Calculated elastic constant C44, product of resistivity and mean free path and volume per atom of crystals of space group Pm-3m

The following table gives calculated elastic constant C44, product of resistivity and mean free path and volume per atom for 6 crystals of space group Pm-3m. The calculations used PBEsol as implemented in the unnamed code.

| crystal | C44 (GPa) | resistivity × mean free path (×10⁻¹⁶ Ω m²) | volume per atom (Å³) |
|---|---|---|---|
| Ba3GaO | 17 | 15.348 | 30.6 |
| La3YO | 39 | 13.684 | 26.4 |
| Y3CdN | 61 | 27.017 | 21.7 |
| Ca3ZnO | 42 | 16.663 | 21.6 |
| YSc3N | 39 | 8.357 | 19.2 |
| Ti3CdN | 84 | 13.035 | 14.1 |

On the whole, the elastic constant C44 falls as the volume per atom rises, though the trend admits exceptions. Take Y3CdN and YSc3N. The volume per atom of Y3CdN is larger, 21.7 Å³ against 19.2 Å³, but its elastic constant C44, 61 GPa, is higher than that of YSc3N, 39 GPa. The 3 crystals that contain oxygen have a mean elastic constant C44 of 33 GPa. For the others, the mean is 61 GPa. Ti3CdN shows the highest elastic constant C44 in the table (84 GPa), while Ba3GaO shows the lowest elastic constant C44 (17 GPa).